### Mean nearest-neighbour distance, surface energy and work function of films that contain nickel

For 7 films that contain nickel I calculated the mean nearest-neighbour distance, surface energy and work function with PBE in the unnamed code. The results are in the table that follows.

<table>
<tr><th>crystal</th><th>crystal structure</th><th>film</th><th>mean nearest-neighbour distance (Å)</th><th>surface energy (J/m²)</th><th>work function (eV)</th></tr>
<tr><td>Ni3RuN(010)</td><td>C2/m</td><td>8.9 Å</td><td>1.8805</td><td>2.24</td><td>4.90</td></tr>
<tr><td>Fe2NiRu(110)</td><td>P4/mmm</td><td>4.2 Å</td><td>2.4459</td><td>2.03</td><td>4.72</td></tr>
<tr><td>Ni3PdSi4(010)</td><td>P2_1/m</td><td>6.8 Å</td><td>2.2673</td><td>1.64</td><td>4.65</td></tr>
<tr><td>VNi4Mo(110)</td><td>C2/m</td><td>7.4 Å</td><td>2.4539</td><td>2.82</td><td>4.58</td></tr>
<tr><td>NiCuAgSn(110)</td><td>F-43m</td><td>6.7 Å</td><td>2.6494</td><td>0.89</td><td>4.57</td></tr>
<tr><td>Ti2NiIrGe2(100)</td><td>Pmn2_1</td><td>3.9 Å</td><td>2.4524</td><td>1.73</td><td>4.45</td></tr>
<tr><td>La2AlGa3Ni2(100)</td><td>Cmmm</td><td>4.2 Å</td><td>2.5282</td><td>1.18</td><td>3.42</td></tr>
</table>

No crystal in the table exceeds NiCuAgSn(110) in mean nearest-neighbour distance (2.6494 Å), and none falls below Ni3RuN(010) (1.8805 Å). Work function and mean nearest-neighbour distance broadly move in opposite directions. Most crystals with a larger work function have a smaller mean nearest-neighbour distance. An example against the trend: Fe2NiRu(110) has a larger work function than Ni3PdSi4(010), 4.72 eV compared with 4.65 eV, and still a larger mean nearest-neighbour distance, 2.4459 Å compared with 2.2673 Å.